Volume per atom and lattice parameter c for a set of crystals of the WC type

We calculated the volume per atom and lattice parameter c for 20 crystals of the WC type and collected the results in the table below. The method was SevenNet-l3i5, and the program was SevenNet 0.13.0. We did not calculate the mean atomic mass. It came straight from the formula of each crystal.

| crystal | mean atomic mass (u) | volume per atom (Å³) | c (Å) |
|---|---|---|---|
| ZrHf | 135 | 23.022 | 5.117 |
| AuPt | 196 | 16.861 | 4.821 |
| CoAg | 83 | 14.591 | 4.582 |
| PtMo | 146 | 15.583 | 4.514 |
| TiCu | 56 | 14.910 | 4.492 |
| LiIr | 100 | 13.624 | 4.409 |
| CuRu | 82 | 13.371 | 4.356 |
| PtRu | 148 | 14.854 | 4.352 |
| CuPt | 129 | 14.027 | 4.295 |
| NiCu | 61 | 11.238 | 4.152 |
| FeCo | 57 | 11.037 | 4.132 |
| AlCu | 45 | 13.476 | 4.124 |
| CoIr | 126 | 12.706 | 4.104 |
| HfSe | 129 | 19.571 | 3.648 |
| InP | 73 | 22.192 | 3.448 |
| TaP | 106 | 15.960 | 3.345 |
| GaP | 50 | 17.274 | 3.223 |
| WP | 107 | 14.465 | 3.190 |
| AlP | 29 | 16.652 | 3.166 |
| WN | 99 | 10.393 | 2.909 |

The volume per atom was largest for ZrHf at 23.022 Å³ and smallest for WN at 10.393 Å³. We also compared the mean atomic mass with the volume per atom, but in this table the two showed no clear relation.